## Computed density and mean nearest-neighbour distance of crystals of four elements

The density and mean nearest-neighbour distance shown in the table for 14 crystals of four elements are not measured but computed, using r2SCAN as implemented in VASP.

\begin{tabular}{lrr}
\hline
crystal & density (g/cm³) & mean nearest-neighbour distance (Å) \\
\hline
ZrHfCN (C2/m) & 10.0 & 2.2882 \\
RuMoCN (P3m1) & 9.2 & 2.1019 \\
ZrHfInC (P-6m2) & 9.2 & 2.4960 \\
Zr2AlRh4As (R-3m) & 9.1 & 2.6363 \\
HfTi3Si2Ge2 (Pm) & 6.8 & 2.5465 \\
YAlInN3 (Imm2) & 6.3 & 2.1768 \\
AlGeAsSe (P4/mmm) & 5.3 & 2.6911 \\
CoNi2RuSi8 (R3m) & 5.2 & 2.3111 \\
MgCdCu2O4 (P4mm) & 5.1 & 1.9906 \\
Al2Ga5InAs8 (Cm) & 4.9 & 2.4605 \\
ZrHf4GeO12 (I222) & 4.3 & 1.8808 \\
ScMn2AlC (P4/mmm) & 4.3 & 2.2591 \\
AlInAsP (Pmn2\_1) & 4.3 & 2.4299 \\
Na2AlBSe4 (I-4) & 3.6 & 2.3268 \\
\hline
\end{tabular}

For this set of crystals, the mean nearest-neighbour distance and the density vary largely independently of one another. ZrHfCN and CoNi2RuSi8 have nearly the same mean nearest-neighbour distance, 2.2882 Å and 2.3111 Å, yet their density differs clearly, at 10.0 g/cm³ and 5.2 g/cm³ respectively.